The table lists the density and mean nearest-neighbour distance of 11 crystals of space group R3m, calculated with PBEsol in VASP. The mean atomic mass is taken from the formula, not from any calculation.

```
crystal     mean atomic mass (u)  density (g/cm³)  mean nearest-neighbour distance (Å)
InAu2SnBi2                   174           11.048                                2.919
Al2Au2C3                      69            8.716                                2.006
HfTiTa2Si4                    88            8.587                                2.550
CdHg4Te5                     155            7.467                                2.819
ZnHg2PbS4                    100            6.492                                2.500
Zn3Ga2O6                      39            5.857                                1.953
Mn4PbTe4Se                   102            5.407                                2.670
NiAsO3                        36            5.379                                1.874
Zn3CdTeS3                     67            4.867                                2.388
CuBS2                         35            4.026                                1.962
CaSiGe                        47            3.430                                2.670
```

As a rule, the mean nearest-neighbour distance is larger where the mean atomic mass is higher. Against this, ZnHg2PbS4 has a higher mean atomic mass than CaSiGe (100 u against 47 u) but a smaller mean nearest-neighbour distance (2.500 Å against 2.670 Å). The mean nearest-neighbour distance is largest for InAu2SnBi2 and smallest for NiAsO3, at 2.919 Å and 1.874 Å.